**Crystals of space group Fm-3m that contain selenium: band gap and lattice parameter a**

For 7 crystals of space group Fm-3m that contain selenium we compute the band gap and lattice parameter a with PBEsol, using VASP 6.6.1, and collect the results in the table below.

\begin{tabular}{lrr}
\hline
crystal & band gap (eV) & a (Å) \\
\hline
Cs2SeBr6 & 1.7 & 10.6767 \\
La2AlFeSe6 & 0.0 & 9.6218 \\
La2TiCuSe6 & 0.0 & 9.7133 \\
Ba2TaBiSe6 & 0.4 & 10.5995 \\
K2SeBr6 & 1.5 & 10.3501 \\
Ba2NiWSe6 & 0.0 & 9.8491 \\
Rb2SeBr6 & 1.6 & 10.4632 \\
\hline
\end{tabular}

The series K2SeBr6 1.5 eV, Rb2SeBr6 1.6 eV, Cs2SeBr6 1.7 eV changes only one element, moving down its group, and the band gap grows at each step. The table shows a general tendency for the lattice parameter a to rise as the band gap rises. K2SeBr6 and Ba2TaBiSe6 depart from the trend. With a band gap of 1.5 eV, K2SeBr6 exceeds Ba2TaBiSe6 (0.4 eV), yet the lattice parameter a of K2SeBr6, 10.3501 Å, is smaller than that of Ba2TaBiSe6, 10.5995 Å. The 3 crystals that contain bromine have a mean band gap of 1.6 eV, the others one of 0.1 eV.